A look at the densities of crystals of space group R-3m

For this comparison I took 9 crystals of space group R-3m and calculated their densities with PBE, using the unnamed code. No calculation lies behind the mean atomic mass. The formula fixes it.

| crystal | density (g/cm³) | mean atomic mass (u) |
|---|---|---|
| Sc4BP3 | 3.31 | 35 |
| AgO2 | 5.72 | 47 |
| KGe2 | 3.39 | 61 |
| Rb | 1.50 | 85 |
| Y2Se | 5.07 | 86 |
| Li3Pt3Sb2 | 4.59 | 106 |
| Sn2TeSe | 6.11 | 111 |
| CdTe6 | 6.59 | 125 |
| Bi | 9.43 | 209 |

If I sort the table by density, Bi comes out on top at 9.43 g/cm³ and Rb at the bottom at 1.50 g/cm³. The density and the mean atomic mass largely move in step: the higher the one, the higher the other, as a rule. AgO2 and Rb break the pattern. With 5.72 g/cm³, AgO2 has the higher density (against 1.50 g/cm³ for Rb), while its mean atomic mass of 47 u is lower than the 85 u of Rb. Although the atoms of Rb are heavier than those of AgO2, it ends up less dense. Each atom in Rb occupies 94.4 Å³, while in AgO2 it occupies 13.5 Å³, and with density defined as mean atomic mass over volume per atom, this difference in volume decides the matter.